For 9 crystals that contain silicon, the bulk modulus, estimated Vickers hardness, elastic constant C44 and transverse speed of sound given below were calculated with PET-MAD-S 1.6 in UPET.

```
crystal      structure  bulk modulus (GPa)  estimated Vickers hardness (GPa)  C44 (GPa)  transverse speed of sound (km/s)
SiGe3Sn2          P3m1                55.8                              4.56      27.65                             2.446
Si5GeSn2          P3m1                68.3                              5.33      31.62                             2.983
Si2Ge3Sn          P3m1                66.7                              5.57      32.65                             2.837
Si3Ge3Sn2C2        R3m                86.0                              6.67      42.64                             3.003
Si9Sn              R3m                80.0                              7.32      43.13                             4.106
Si4Ge5Sn         I-4m2                71.9                              6.25      51.06                             3.088
Si7Sn            P-43m                78.7                              7.09      57.63                             3.954
Si7C             P-43m               106.1                             10.09      82.49                             5.159
SiSnC2           I-42d               177.0                             19.95     180.71                             4.914
```

Among these crystals, the transverse speed of sound is highest for Si7C (5.159 km/s) and lowest for SiGe3Sn2 (2.446 km/s). Crystals with a higher estimated Vickers hardness tend to have a higher transverse speed of sound as well. Si2Ge3Sn is an exception: its estimated Vickers hardness is higher than that of Si5GeSn2 (5.57 GPa against 5.33 GPa), yet its transverse speed of sound is lower (2.837 km/s against 2.983 km/s). Crystals that contain germanium, 5 in number, average 2.871 km/s in transverse speed of sound, while the remainder average 4.533 km/s.